Films that contain chlorine: band gap and mean nearest-neighbour distance

The values below are calculated, not measured. They give the band gap and mean nearest-neighbour distance of 7 films that contain chlorine, from PBEsol runs in GPAW.

| crystal | crystal structure | film | band gap (eV) | mean nearest-neighbour distance (Å) |
|---|---|---|---|---|
| Ge2Sn2Cl(0001) | – | 14 Å, H-capped, Cl at the surface | 0.000 | 2.45 |
| Rb4PCl(100) | Pmn2_1 | 5.3 Å | 0.000 | 3.22 |
| TlBiCl4(010) | Cmmm | 15.2 Å | 1.645 | 2.76 |
| PbCl2(110) | fluorite | 12.2 Å | 3.143 | 2.86 |
| CsTlCl2(001) | – | 14 Å, Tl at the surface | 3.382 | 3.11 |
| RbKCl2(11-20) | R-3m | 6.8 Å | 4.114 | 3.11 |
| LiCl(110) | rock salt | 9.0 Å | 5.020 | 2.44 |

The mean nearest-neighbour distance is largest for Rb4PCl(100) (3.22 Å) and smallest for LiCl(110) (2.44 Å). For these crystals, the band gap and the mean nearest-neighbour distance do not seem to be related.